# Crystals that contain tellurium compared by formation energies

Here are 19 crystals that contain tellurium, with their formation energies as calculated with PBEsol using Quantum ESPRESSO 7.5. The column for mean atomic mass is the exception here: it is read off the formula, not computed.

| crystal | mean atomic mass (u) | formation energy (eV/atom) |
|---|---|---|
| CsK3Ti2Ag4Te8 (Amm2) | 99.9 | -0.67 |
| Sc2GeTe2Se2 (C2) | 82.2 | -0.98 |
| Mg2Cd2Te3Se (Fmm2) | 91.9 | -0.66 |
| InTe (C2/m) | 121.2 | -0.27 |
| MgCd3Te2Se2 (Pm) | 96.8 | -0.57 |
| TaTe2 (C2/m) | 145.4 | -0.36 |
| MgCdHg2Te4 (Pm) | 131.0 | -0.34 |
| Ta3SnTe6 (P6_3/mcm) | 142.7 | -0.29 |
| MgHgTeSe (Pmm2) | 107.9 | -0.56 |
| Sr4Te3S (Pm-3m) | 95.7 | -1.79 |
| Cs2TeBr3Cl3 (Fmm2) | 82.2 | -1.33 |
| Zn2Cd4Te5Se (Pmm2) | 108.1 | -0.39 |
| BaLiTeF (P4/nmm) | 72.7 | -2.33 |
| Ca2TeSe (R-3m) | 71.7 | -1.84 |
| Zn5Te4S (R3m) | 86.9 | -0.43 |
| Zn2HgTe2Se (I-4m2) | 110.9 | -0.35 |
| Y2Tl2TeS3 (Cm) | 101.3 | -1.39 |
| Sn2PbTe2Se (P3m1) | 129.8 | -0.37 |
| GaInTeS (Pmn2_1) | 86.1 | -0.37 |

- Looking at formation energy alone, InTe leads with -0.27 eV/atom, and BaLiTeF trails with -2.33 eV/atom.
- By and large, the higher the formation energy, the higher the mean atomic mass.
- The tendency has exceptions, among them GaInTeS and Y2Tl2TeS3. Although the formation energy of GaInTeS is higher, at -0.37 eV/atom against -1.39 eV/atom, its mean atomic mass is lower: 86.1 u against 101.3 u.
- Also at odds with the tendency are InTe and TaTe2. Of the two, InTe has the higher formation energy, at -0.27 eV/atom against -0.36 eV/atom for TaTe2, and yet its mean atomic mass of 121.2 u is lower than the 145.4 u of TaTe2.